Runs with PBE in FLEUR give the effective electron mass and minimum direct gap of 11 crystals that contain calcium shown below. All structures were relaxed with PBEsol before these calculations. The formula alone fixes the mean atomic mass, so no calculation enters that column.

| crystal | structure | electron mass (mₑ) | minimum direct gap (eV) | mean atomic mass (u) |
|---|---|---|---|---|
| CaZnTe2 | R-3m | 0.246 | 1.125 | 90 |
| CaPbTe2 | R-3m | 0.194 | 1.482 | 126 |
| CaGeS2 | R-3m | 0.289 | 1.596 | 44 |
| CaMg2As2 | P-3m1 | 0.370 | 1.673 | 48 |
| CaPbS2 | R-3m | 0.277 | 1.738 | 78 |
| CaMgZnO3 | P3m1 | 0.305 | 1.916 | 30 |
| Ca2HfPbO6 | I4/m | 0.414 | 2.363 | 56 |
| BaCaO2 | P-6m2 | 0.648 | 2.973 | 52 |
| CsCaH3 | cubic perovskite | 0.455 | 3.090 | 35 |
| CaS | rock salt | 0.411 | 3.120 | 36 |
| CaCl2 | fluorite | 0.804 | 4.840 | 37 |

Of all entries, CaZnTe2 shows the smallest minimum direct gap, 1.125 eV, and CaCl2 the largest minimum direct gap, 4.840 eV. A larger minimum direct gap mostly goes with a larger effective electron mass. Not every pair follows the rule. The minimum direct gap of CaS is larger than that of BaCaO2, 3.120 eV against 2.973 eV, yet its effective electron mass, 0.411 mₑ, is smaller than that of BaCaO2, 0.648 mₑ.